**Notes on crystals of two elements: elastic constant C11 and longitudinal speed of sound**

Below are 10 crystals of two elements. For each, the elastic constant C11 and longitudinal speed of sound were calculated with SevenNet-0, using SevenNet 0.13.0.

| crystal | structure | C11 (GPa) | longitudinal speed of sound (km/s) |
|---|---|---|---|
| Nb2S5 | I4/mmm | 118.9 | 6.304 |
| SrCl2 | fluorite | 70.8 | 4.380 |
| InP | wurtzite | 102.1 | 4.583 |
| BaSe | rock salt | 79.0 | 3.707 |
| Ta3Mo2 | R-3m | 271.1 | 4.413 |
| In2Au | antifluorite | 59.7 | 2.480 |
| MnPt3 | Cu3Au type | 265.2 | 3.999 |
| ZrP | rock salt | 300.2 | 6.387 |
| LaAl2 | cubic Laves | 92.4 | 4.241 |
| Mg2Ag | I4/mmm | 63.0 | 4.078 |

The elastic constant C11 and the longitudinal speed of sound tend to rise together. Where the elastic constant C11 is higher, the longitudinal speed of sound is mostly higher too. MnPt3 is an exception. Its elastic constant C11 is higher than that of SrCl2 (265.2 GPa against 70.8 GPa). Yet its longitudinal speed of sound, 3.999 km/s, is lower than that of SrCl2, 4.380 km/s. At the top of the range lies ZrP, with a longitudinal speed of sound of 6.387 km/s. At the bottom lies In2Au, with 2.480 km/s.